Tabulated shear modulus, Poisson's ratio, minimum optical phonon frequency and Fermi velocity for crystals of space group Fm-3m

Calculated values of the shear modulus, Poisson's ratio, minimum optical phonon frequency and Fermi velocity are given below for 12 crystals of space group Fm-3m. They were obtained with PBEsol, using GPAW 26.7.0.

```
crystal  shear modulus (GPa)  Poisson's ratio  min. optical phonon at Γ (cm⁻¹)  mean Fermi velocity (×10⁵ m/s)
Li3Zn                    9.3             0.34                           180.91                             7.4
Li3In                   15.6             0.26                           203.34                             8.5
Fe3Sn                   50.1             0.37                           181.72                             3.4
Li3Ga                   17.2             0.25                           206.07                             8.2
Li3Cd                    9.3             0.33                           181.05                             7.8
Li3Au                   10.6             0.37                           175.05                             7.3
Li3Pb                   18.1             0.23                           199.76                             8.3
GaFe3                   66.0             0.35                           213.98                             2.6
Li3Mg                    6.7             0.34                           220.45                             7.3
TaNb3                   44.4             0.39                           144.42                             5.4
Li3Ge                   24.6             0.21                           222.78                             7.6
Ta3Nb                   64.5             0.36                           128.15                             5.7
```

- Crystals with a higher Poisson's ratio tend to have a lower Fermi velocity.
- An exception is provided by Li3In and Li3Ge. The Poisson's ratio is higher for Li3In, at 0.26 compared with 0.21, yet the Fermi velocity of Li3In is higher, at 8.5 ×10⁵ m/s compared with 7.6 ×10⁵ m/s.
- The mean Fermi velocity is 7.8 ×10⁵ m/s among the 8 crystals that contain lithium and 4.3 ×10⁵ m/s among the remaining ones.
- Of all entries, the Fermi velocity of Li3In is the highest, with 8.5 ×10⁵ m/s. The Fermi velocity of GaFe3 is the lowest, with 2.6 ×10⁵ m/s.